## Table of maximum shift of a host atom, outward shift of the neighbours and defect formation energy for point defects in crystals that contain tin

For 9 point defects in crystals that contain tin, we calculated the maximum shift of a host atom, outward shift of the neighbours and defect formation energy with SevenNet-0 in SevenNet, and the results are gathered in the table below.

```
crystal      crystal structure                                                                 defect  max. shift of a host atom (Å)  mean outward shift of neighbours (Å)  defect formation energy (eV)
Si5Sn                     P2/m                                           Sn vacancy, cell of 23 atoms                          0.616                                -0.427                         1.441
Si3GeSn2N8                  C2                                    Ge-on-Sn antisite, cell of 28 atoms                          0.172                                -0.164                        -0.688
Ge7Sn                     Amm2                                           Sn vacancy, cell of 31 atoms                          0.492                                -0.446                         0.942
Cd2SnO4                   Pbam                              O vacancy (5-fold site), cell of 27 atoms                          0.078                                 0.011                         3.470
Sn2Pb3Te4Se                R3m                             Pb vacancy (site 2 of 3), cell of 29 atoms                          0.163                                 0.105                         0.813
SiGeSn2                  P-4m2  Ge vacancy, +0.5% biaxial strain in the (001) plane, cell of 31 atoms                          0.425                                -0.407                         0.862
SiSnC2                    P3m1                       C-on-Si antisite (site 1 of 3), cell of 36 atoms                          0.295                                -0.286                         5.349
Cs2SnI6                  Fm-3m                                           Cs vacancy, cell of 35 atoms                          0.056                                 0.052                         3.415
SnSiO4                 P-42_1m                                    Sn-on-Si antisite, cell of 24 atoms                          0.231                                 0.180                         3.319
```

For the maximum shift of a host atom, the two extremes are the Sn vacancy in Si5Sn, at 0.616 Å, and the Cs vacancy in Cs2SnI6, at 0.056 Å. Crystals with a larger maximum shift of a host atom mostly have a smaller outward shift of the neighbours, although this is a tendency rather than a strict rule. Not every pair follows this. Although the Sn-on-Si antisite in SnSiO4 has a larger maximum shift of a host atom than the O vacancy in Cd2SnO4 (0.231 Å against 0.078 Å), its outward shift of the neighbours is larger (0.180 Å against 0.011 Å). The defect energies are for neutral defects, with atoms exchanged with the pure elements.